**Lattice parameter a and Fermi velocity of crystals of the CdI2 type that contain ruthenium**

Below are the lattice parameter a and Fermi velocity of 6 crystals of the CdI2 type that contain ruthenium, all computed with PBEsol using Quantum ESPRESSO.

<table>
<tr><th>crystal</th><th>a (Å)</th><th>mean Fermi velocity (×10⁵ m/s)</th></tr>
<tr><td>Co2Ru</td><td>2.554</td><td>3.383</td></tr>
<tr><td>NiRu2</td><td>2.628</td><td>3.688</td></tr>
<tr><td>CuRu2</td><td>2.651</td><td>4.045</td></tr>
<tr><td>IrRu2</td><td>2.675</td><td>6.051</td></tr>
<tr><td>PtRu2</td><td>2.694</td><td>5.230</td></tr>
<tr><td>Al2Ru</td><td>2.856</td><td>5.194</td></tr>
</table>

- Where the lattice parameter a is larger, the Fermi velocity is usually higher too.
- Al2Ru and IrRu2 are an exception. With 2.856 Å against 2.675 Å, Al2Ru has the larger lattice parameter a, yet its Fermi velocity of 5.194 ×10⁵ m/s is lower than the 6.051 ×10⁵ m/s of IrRu2.
- The largest lattice parameter a belongs to Al2Ru at 2.856 Å, the smallest lattice parameter a to Co2Ru at 2.554 Å.